Here we look at 11 point defects in crystals that contain oxygen. Their change in volume per atom and distance to the site's neighbours were calculated with MACE-MPA-0, using MACE, and are given in the table.

| crystal | crystal structure | defect | change in volume (%) | mean distance to neighbours (Å) |
|---|---|---|---|---|
| LaYTa2O8 | C2 | Nb-doped, cell of 48 atoms | 0.188 | 1.92 |
| LiTaO3 | R3c | Nb-doped, cell of 40 atoms | 0.193 | 2.03 |
| MnIn2O4 | spinel | N-doped, cell of 28 atoms | 0.280 | 2.14 |
| HfO2 | P4_2/nmc | 6.25% V | 0.490 | 1.85 |
| MgAl2O4 | spinel | Ge-doped, cell of 56 atoms | 0.608 | 1.95 |
| TaNbB2O8 | I-4m2 | Sn-doped, cell of 48 atoms | 0.722 | 2.14 |
| AlInCu2O4 | R-3m | Ge-doped, cell of 32 atoms | 0.971 | 2.02 |
| MgZn3Cd2O6 | P3m1 | Ag-doped, cell of 36 atoms | 1.734 | 2.28 |
| MnAl2O4 | spinel | Bi-doped, cell of 56 atoms | 1.758 | 2.18 |
| YTaO4 | C2/m | 25% Hf | 2.002 | 2.11 |
| BaZrO3 | cubic perovskite | 16.7% P | 10.149 | 2.54 |

- Most of the time, the crystals whose change in volume per atom is larger are also the ones whose distance to the site's neighbours is larger.
- This does not hold for Ge-doped AlInCu2O4 and N-doped MnIn2O4, though: the change in volume per atom of Ge-doped AlInCu2O4 is larger (0.971 % compared with 0.280 %), yet its distance to the site's neighbours is smaller than that of N-doped MnIn2O4 (2.02 Å compared with 2.14 Å).
- Of all the crystals in the table, BaZrO3 with 16.7% P has the largest change in volume per atom (10.149 %) and Nb-doped LaYTa2O8 the smallest (0.188 %).